For 14 crystals of space group I4/mcm I calculated the volume per atom and density of states near the Fermi level with PBEsol, running the calculations in VASP. The results are in the table that follows. The column for mean atomic mass needs no calculation. It follows from the formula of each crystal.

```
crystal	mean atomic mass (u)	volume per atom (Å³)	DOS within 0.2 eV of the Fermi level (states/eV per atom)
CuRh2	89.79	13.2	1.55
Zr2Cu	82.00	18.4	1.27
Sc2Co	49.62	17.9	1.22
Ti2Fe	50.53	14.4	1.13
CuRu2	88.56	13.0	1.09
CaRuO3	37.83	11.3	0.73
WSb2	142.45	20.6	0.66
MnSi2	37.04	12.2	0.64
WAs2	111.23	16.5	0.58
Nb2B	65.54	13.4	0.56
WP2	81.93	14.3	0.55
PtPb2	203.16	23.2	0.54
ZnSnTe2	109.82	26.1	0.45
TiSb2	97.13	21.0	0.33
```

On the whole, the mean atomic mass is higher where the volume per atom is larger, though not in every case. The tendency does not hold for Sc2Co and CuRh2. The volume per atom of Sc2Co is 17.9 Å³ and that of CuRh2 is 13.2 Å³, but the mean atomic mass of Sc2Co, 49.62 u, is lower than the 89.79 u of CuRh2. Of all the crystals here, ZnSnTe2 has the largest volume per atom (26.1 Å³), while CaRuO3 has the smallest (11.3 Å³). For WP2 14.3 Å³, WAs2 16.5 Å³, WSb2 20.6 Å³, where one element is replaced by the next heavier member of its group, the volume per atom goes up every time.